Debye temperature, elastic constant C12 and longitudinal speed of sound for crystals of space group I-42d that contain oxygen

The table below lists 8 crystals of space group I-42d that contain oxygen with their Debye temperature, elastic constant C12 and longitudinal speed of sound. All values were calculated with MACE-MPA-0 in MACE.

| crystal | elastic Debye temperature (K) | C12 (GPa) | longitudinal speed of sound (km/s) |
|---|---|---|---|
| AgBO2 | 532.7 | 120 | 6.51 |
| BeCuO2 | 527.9 | 155 | 6.73 |
| SiO2 | 489.3 | −41 | 5.56 |
| Zn2GeO4 | 398.1 | 99 | 5.74 |
| GeO2 | 305.7 | −9 | 3.93 |
| AlAgO2 | 297.1 | 92 | 4.95 |
| Cd2GeO4 | 206.9 | 71 | 4.06 |
| SnO2 | 187.7 | 5 | 3.08 |

If you compare pairs of crystals, the one with the higher Debye temperature mostly also has the higher longitudinal speed of sound. The tendency does not hold for AgBO2 and BeCuO2. The Debye temperature of AgBO2 is 532.7 K and that of BeCuO2 is 527.9 K, but the longitudinal speed of sound of AgBO2 (6.51 km/s) is lower than that of BeCuO2 (6.73 km/s). Among these crystals, BeCuO2 has the highest longitudinal speed of sound (6.73 km/s) and SnO2 the lowest (3.08 km/s).